Below are the mean nearest-neighbour distance and surface energy of 11 films with (11-20) faces. These were computed, not measured. We used EAM as run in LAMMPS.

```
crystal          crystal structure    film  mean nearest-neighbour distance (Å)  surface energy (J/m²)
Ag(11-20)                      hcp   7.2 Å                                2.821                    1.0
AlAg(11-20)                WC type   8.8 Å                                2.768                    1.1
Ti(11-20)                   P6/mmm   6.9 Å                                2.745                    1.2
ZrAl(11-20)                WC type  10.8 Å                                3.005                    1.3
CoAg(11-20)                   R-3m   6.7 Å                                2.567                    1.3
TiCu(11-20)                WC type   5.4 Å                                2.643                    1.7
FeCu(11-20)                   R-3m   7.4 Å                                2.499                    1.7
NiPd(11-20)                   R-3m   6.7 Å                                2.543                    1.8
CoCu(11-20)                WC type   7.5 Å                                2.472                    2.0
FeCo2Ni4(11-20)               R-3m   6.1 Å                                2.466                    2.1
PdPt(11-20)                   R-3m   5.6 Å                                2.617                    2.2
```

The surface energy ranged from 1.0 J/m² for Ag(11-20) to 2.2 J/m² for PdPt(11-20). We saw a tendency in the table. Where the surface energy was higher, the mean nearest-neighbour distance was mostly smaller. The tendency failed for PdPt(11-20) and FeCu(11-20). PdPt(11-20) had a higher surface energy (2.2 J/m² against 1.7 J/m²). But its mean nearest-neighbour distance of 2.617 Å was larger than the 2.499 Å of FeCu(11-20). The 3 crystals that contain silver had a mean surface energy of 1.1 J/m². The others averaged 1.8 J/m².